Table of band gap and electron affinity for films that contain oxygen

Using PBEsol as implemented in GPAW, the band gap and electron affinity were computed for 17 films that contain oxygen. The table summarizes these values. Structural relaxation was done separately, with LDA, before the properties were calculated.

```
crystal,crystal structure,film,band gap (eV),electron affinity (eV)
ScInCu2O4(010),C2/m,8.1 Å,0.8,3.5
GaCuO2(10-10),P6_3/mmc,12.7 Å,0.8,4.1
ZnCdO2(11-20),R3m,5.0 Å,1.1,4.6
SrO(110),rock salt,5.4 Å,1.1,1.7
TiO2(001),P4_2/mnm,4.4 Å,1.5,3.8
YBiTeO2(100),I4mm,3.9 Å,1.7,2.8
Mg2ZnO3(10-10),P-3m1,5.1 Å,1.9,3.9
Ta2O5(110),Cmmm,11.0 Å,2.4,4.1
Li3Zn2SbO6(010),C2/m,13.4 Å,2.5,3.1
SiSe2O6(010),P2_1/c,6.5 Å,2.5,4.5
LiGaO2(11-20),R-3m,7.2 Å,2.6,3.2
Si2N2O(010),Cmc2_1,5.5 Å,2.9,3.2
GeO2(0001),P3_221,11.3 Å,3.1,5.0
HfO2(001),rutile,8.0 Å,3.2,1.9
ZrTiO4(100),I-4m2,3.9 Å,3.5,3.6
SiO2(001),P4_32_12,15.5 Å,3.9,4.0
Li2HfO3(100),C2/m,18.7 Å,4.0,2.0
```

For the crystals listed, the band gap and the electron affinity appear to vary independently of each other. Averaged over the 3 crystals that contain lithium, the electron affinity is 2.8 eV. For the remaining crystals the mean is 3.6 eV. Among the crystals in the table, GeO2(0001) has the largest electron affinity, at 5.0 eV, and SrO(110) the smallest, at 1.7 eV.